### Table of maximum zone-centre phonon frequency without LO shift and minimum optical phonon frequency for crystals of space group I-4m2

Below you find the maximum zone-centre phonon frequency without LO shift and minimum optical phonon frequency for 9 crystals of space group I-4m2. The numbers are calculated values. We used PET-OMat-S in UPET 0.3.1.

```
crystal     max. phonon at Γ, no LO shift (cm⁻¹)  min. optical phonon at Γ (cm⁻¹)
Al2GaAsN2                                  576.9                           127.25
GaCu4AsO8                                  687.5                            99.86
ZrPtRuSi2                                  532.4                            87.23
CdNi4HgO8                                  614.3                            85.24
BaCoCuAs2                                  227.2                            76.80
GaIn5Pt3                                   157.8                            46.89
AlIn2SbAs2                                 317.1                            42.23
GePb2                                      164.5                           -25.03
Sc2GeTe2S2                                 260.0                          -167.11
```

The minimum optical phonon frequency spans a range from -167.11 cm⁻¹ for Sc2GeTe2S2 to 127.25 cm⁻¹ for Al2GaAsN2. In most cases a higher maximum zone-centre phonon frequency without LO shift goes with a higher minimum optical phonon frequency. The tendency does not always hold. For Sc2GeTe2S2 the maximum zone-centre phonon frequency without LO shift is 260.0 cm⁻¹, for GaIn5Pt3 it is 157.8 cm⁻¹. The minimum optical phonon frequency of Sc2GeTe2S2 is -167.11 cm⁻¹, which is lower than the 46.89 cm⁻¹ of GaIn5Pt3. Among the crystals that contain arsenic, 4 in all, the mean minimum optical phonon frequency is 86.53 cm⁻¹. Among the others it is 5.44 cm⁻¹.

Look at the table of phonon frequencies. A negative value there stands for an imaginary frequency. An imaginary frequency means the structure is not stable in this form.